Screening of crystals that contain titanium: longitudinal speed of sound, elastic constant C33, elastic constant C13 and formation energy

Calculations with PBEsol in VASP provided the longitudinal speed of sound, elastic constant C33, elastic constant C13 and formation energy of 8 crystals that contain titanium, which are presented in the following table.

```
crystal    structure  longitudinal speed of sound (km/s)  C33 (GPa)  C13 (GPa)  formation energy (eV/atom)
HfTiS4           I-4                                 2.4         29       12.2                      −1.123
Ti2RuSi2      P4/mbm                                 7.5        228      125.6                      −0.842
SrTi2SnO6     P4/mmm                                 7.7        333      115.5                      −2.799
TiAl2Ru3       P-3m1                                 6.7        391      146.2                      −0.720
TiNbRu6       P4/mmm                                 6.4        400      230.5                      −0.151
HfTiC2        P4/nmm                                 7.3        550      109.7                      −0.921
Hf2TiN3       I4/mmm                                 6.7        582      119.5                      −1.957
TiTa3C4       P4/mmm                                 7.1        698      134.3                      −0.768
```

The formation energy ranges from −2.799 eV/atom for SrTi2SnO6 to −0.151 eV/atom for TiNbRu6. For most pairs of crystals in the table, the one with the higher formation energy also has the higher elastic constant C13. HfTiS4 and SrTi2SnO6 go against this tendency. HfTiS4 has the higher formation energy of the two (−1.123 eV/atom against −2.799 eV/atom). Yet its elastic constant C13 is lower: 12.2 GPa against 115.5 GPa.